Using SIESTA 5.4.2 with BLYP, we obtained the band gap and effective electron mass of 7 crystals of space group R3, listed in the table below. Before these calculations, all structures were relaxed with a different method, PBE. Mean atomic masses are taken from the formulas and do not depend on the calculations. A calculation of this kind does not establish that a crystal can be made. Several of the crystals listed exist only on paper.

```
crystal,band gap (eV),mean atomic mass (u),electron mass (mₑ)
ScAlBi2O6,3.0,59,0.579
Zr3Sn3N8,1.1,53,0.301
Zr3Ge3N8,1.2,43,0.362
Y2AlGaO6,3.4,37,0.449
SrAl2SnO6,2.2,36,0.366
Zr3Si3N8,2.5,34,1.003
Sc2AlGaO6,4.1,28,0.646
```

The band gap and the effective electron mass tend to move together. Where the band gap is larger, the effective electron mass is mostly larger too. Y2AlGaO6 and Zr3Si3N8 go against this tendency. Y2AlGaO6 has the larger band gap (3.4 eV against 2.5 eV), yet its effective electron mass, 0.449 mₑ, is smaller than that of Zr3Si3N8, 1.003 mₑ. The effective electron mass decreases throughout the series Zr3Si3N8 1.003 mₑ, Zr3Ge3N8 0.362 mₑ, Zr3Sn3N8 0.301 mₑ, in which only one element changes down a group. Of all entries, Zr3Si3N8 has the largest effective electron mass, 1.003 mₑ, and Zr3Sn3N8 the smallest, 0.301 mₑ.